**Results for crystals that contain sodium: volume per atom, minimum optical phonon frequency and shear modulus**

This table lists the volume per atom, minimum optical phonon frequency and shear modulus of 20 crystals that contain sodium, as calculated with PET-OMat-S in UPET. No calculation is involved in the mean atomic mass, which is taken from the formula.

| crystal | structure | volume per atom (Å³) | mean atomic mass (u) | min. optical phonon at Γ (cm⁻¹) | shear modulus (GPa) |
|---|---|---|---|---|---|
| NaTaH3O | P-1 | 11.713 | 37 | −331.79 | 27.94 |
| NaVH3O | P-1 | 10.946 | 15 | −153.21 | 26.38 |
| Na6SeC | R-3m | 27.637 | 29 | −39.71 | 4.46 |
| Na3CrI6 | P-31c | 37.886 | 88 | 20.07 | 4.77 |
| NaAu2 | P6/mmm | 19.722 | 139 | 20.88 | 20.91 |
| Na3I2Br | P-6m2 | 32.709 | 67 | 27.11 | 6.94 |
| NaLaPt10 | P6/mmm | 18.676 | 176 | 37.02 | 68.05 |
| Na2BiSbTe4 | C2/m | 33.057 | 111 | 42.15 | 14.87 |
| Ba2NaLiBi2 | P-62m | 36.301 | 120 | 42.87 | 11.70 |
| BaNa2IN | P4/mmm | 27.324 | 65 | 47.27 | 19.01 |
| Na6WPbO8 | P2 | 13.187 | 41 | 48.69 | 37.10 |
| RbNaNbSe2 | P3m1 | 28.586 | 72 | 51.62 | 7.82 |
| Na5Br2Cl3 | Immm | 24.886 | 38 | 60.66 | 12.99 |
| NaLi2ZrCuSe4 | P-42m | 26.712 | 56 | 62.23 | 7.70 |
| NaLaCu10 | P6/mmm | 15.200 | 66 | 67.96 | 36.74 |
| Na6WSiO8 | P2 | 12.303 | 30 | 72.23 | 28.11 |
| NaZnGe | P4/nmm | 21.135 | 54 | 76.28 | 19.88 |
| NaTiBrN | R3m | 16.624 | 41 | 82.11 | 35.61 |
| Na4Co4As3P | Pmm2 | 17.362 | 49 | 85.76 | 25.73 |
| NaLi2LaSb2 | P-3m1 | 24.758 | 70 | 86.14 | 29.65 |

Where the volume per atom is larger, the shear modulus tends to be lower. One exception is NaLaPt10: its volume per atom is larger than that of NaVH3O (18.676 Å³ against 10.946 Å³), yet its shear modulus is higher (68.05 GPa against 26.38 GPa). A further exception is Na2BiSbTe4: its volume per atom of 33.057 Å³ is larger than the 26.712 Å³ of NaLi2ZrCuSe4, yet its shear modulus, 14.87 GPa, is higher than that of NaLi2ZrCuSe4 (7.70 GPa). Averaged over the 3 crystals that contain lanthanum, the shear modulus is 44.81 GPa. For the rest it is 18.35 GPa. With 68.05 GPa, NaLaPt10 has the highest shear modulus listed, while Na6SeC has the lowest at 4.46 GPa. Where the table gives a negative phonon frequency, the frequency is in fact imaginary. This means the structure is not stable in this form. Some of these crystals exist only on paper, and calculations like these cannot show whether all of them can be made.